Listed are 6 point defects in crystals that contain iron together with their maximum atomic spin moment and density of states near the Fermi level. The values were calculated in VASP 6.6.1 with revTPSS. The calculations start from structures that had already been relaxed at the PBEsol level.

| crystal | crystal structure | defect | max. spin moment of an atom (μB) | DOS within 0.4 eV of the Fermi level (states/eV per atom) |
|---|---|---|---|---|
| Li3FeN2 | Ibam | Li-on-Fe antisite, cell of 24 atoms | 1.958 | 0.26 |
| LiFeP | P4/nmm | Mo-doped, cell of 24 atoms | 0.914 | 0.46 |
| FeAgO2 | R-3m | 25% Mn | 2.591 | 0.48 |
| FeNiP | P-62m | 16.7% As | 1.457 | 0.60 |
| MnFe2Ni9 | P4/mmm | 11.1% Au | 3.639 | 0.66 |
| Fe3Sn | Fm-3m | Sn vacancy, cell of 31 atoms | 2.688 | 0.67 |

- The density of states near the Fermi level ranges from 0.26 states/eV per atom for the Li-on-Fe antisite in Li3FeN2 to 0.67 states/eV per atom for the Sn vacancy in Fe3Sn.
- Crystals with a higher density of states near the Fermi level tend, on the whole, to have a larger maximum atomic spin moment as well.
- Mo-doped LiFeP and the Li-on-Fe antisite in Li3FeN2 illustrate that the relation is not strict: Mo-doped LiFeP has the higher density of states near the Fermi level of the two (0.46 states/eV per atom against 0.26 states/eV per atom), yet the smaller maximum atomic spin moment (0.914 μB against 1.958 μB).